# Computed electron affinity, band gap and ionisation energy of films that contain oxygen

In the following table you will find 10 films that contain oxygen together with their electron affinity, band gap and ionisation energy. All of these numbers were calculated with LDA in GPAW. All structures come from an earlier relaxation with PBEsol.

```
crystal        crystal structure                     film  electron affinity (eV)  band gap (eV)  ionisation energy (eV)
SnO2(110)                 rutile                   16.8 Å                     7.0           0.53                   7.583
CdO(11-20)              wurtzite                    5.5 Å                     5.3           0.84                   6.172
LiInO2(11-20)               R-3m                    4.8 Å                     4.3           1.14                   5.417
In4Te3O3(010)                 Cm                    4.2 Å                     4.2           1.49                   5.673
TiO2(001)                      –   7 Å, Ti at the surface                     4.5           1.52                   6.011
Ga2O3(100)                     –  12 Å, Ga at the surface                     5.2           2.17                   7.383
HfO2(100)                      –   9 Å, Hf at the surface                     2.4           3.20                   5.571
ZrO2(001)                 P2_1/c                   10.4 Å                     4.1           3.30                   7.368
MgBeO2(11-20)               P3m1                    7.5 Å                     2.3           3.39                   5.640
SiO2(0001)                P3_221                    7.3 Å                     4.8           3.72                   8.512
```

Of all the crystals here, SiO2(0001) has the highest ionisation energy (8.512 eV), while LiInO2(11-20) has the lowest (5.417 eV). A larger electron affinity usually goes with a higher ionisation energy here. The tendency does not hold for CdO(11-20) and SiO2(0001). The electron affinity of CdO(11-20) is 5.3 eV and that of SiO2(0001) is 4.8 eV, but the ionisation energy of CdO(11-20), 6.172 eV, is lower than the 8.512 eV of SiO2(0001). A further exception is LiInO2(11-20). Its electron affinity is larger than that of ZrO2(001) (4.3 eV against 4.1 eV), yet its ionisation energy is lower (5.417 eV against 7.368 eV).